Crystals of the WC type: basal-plane product of resistivity and mean free path and density of states near the Fermi level

Calculations with PBE in FLEUR supplied the basal-plane product of resistivity and mean free path and density of states near the Fermi level for the 9 crystals of the WC type listed here. Before these calculations, the structures were relaxed with a different method, PBEsol. The column for mean atomic mass stands apart from the others, since it is obtained from the formula alone.

| crystal | mean atomic mass (u) | basal-plane product of resistivity and mean free path (×10⁻¹⁶ Ω m²) | DOS within 0.2 eV of the Fermi level (states/eV per atom) |
|---|---|---|---|
| RuMo | 98.5 | 5.327 | 0.892 |
| TiAl | 37.4 | 6.570 | 1.242 |
| ZnPt | 130.2 | 7.611 | 0.494 |
| LiPd | 56.7 | 7.826 | 0.321 |
| InAg | 111.3 | 11.169 | 0.278 |
| MoP | 63.5 | 12.567 | 0.383 |
| AlCu | 45.3 | 13.190 | 0.246 |
| WC | 97.9 | 23.966 | 0.143 |
| TaAs | 127.9 | 79.657 | 0.141 |

The table points to an inverse tendency: the basal-plane product of resistivity and mean free path mostly declines as the density of states near the Fermi level grows. The tendency does not hold everywhere. For TiAl, the density of states near the Fermi level is 1.242 states/eV per atom, above the 0.892 states/eV per atom of RuMo, but the basal-plane product of resistivity and mean free path of TiAl, 6.570 ×10⁻¹⁶ Ω m², is larger than that of RuMo, 5.327 ×10⁻¹⁶ Ω m². Similar densities of states near the Fermi level of 0.143 states/eV per atom and 0.141 states/eV per atom conceal a clear difference in basal-plane product of resistivity and mean free path between WC and TaAs: 23.966 ×10⁻¹⁶ Ω m² compared with 79.657 ×10⁻¹⁶ Ω m².